**Mean nearest-neighbour distance and minimum direct gap: results for crystals that contain beryllium**

Here are the calculated mean nearest-neighbour distance and minimum direct gap of 9 crystals that contain beryllium. Method: PBEsol, run in VASP 6.6.1. The mean atomic mass is not a calculated result. It follows from the formula.

| crystal | structure | mean nearest-neighbour distance (Å) | minimum direct gap (eV) | mean atomic mass (u) |
|---|---|---|---|---|
| Zn3BeTe4 | P3m1 | 2.55 | 1.55 | 89.44 |
| Be2CdTe3 | C222 | 2.53 | 1.56 | 85.54 |
| ZnBeCdSe3 | P3m1 | 2.36 | 1.07 | 70.62 |
| Be4CdSe4S | Imm2 | 2.24 | 2.25 | 49.64 |
| MgBeSe2 | R-3m | 2.54 | 1.42 | 47.81 |
| Be3PbO4 | P-62c | 1.71 | 3.37 | 37.28 |
| KBe2BBr2O3 | R32 | 1.83 | 4.81 | 30.64 |
| BeS3 | P-42_1m | 2.12 | 1.97 | 26.30 |
| Mg3BeO4 | P3m1 | 1.84 | 3.92 | 18.24 |

The minimum direct gap is largest for KBe2BBr2O3, with 4.81 eV, and smallest for ZnBeCdSe3, with 1.07 eV. In most cases, the crystal with the larger mean nearest-neighbour distance has the smaller minimum direct gap.

The trend fails for Zn3BeTe4 and ZnBeCdSe3. Zn3BeTe4 has the larger mean nearest-neighbour distance of the two, 2.55 Å against 2.36 Å. Still, its minimum direct gap is larger, at 1.55 eV against 1.07 eV. The mean minimum direct gap is 4.03 eV for the 3 crystals that contain oxygen and 1.64 eV for the rest.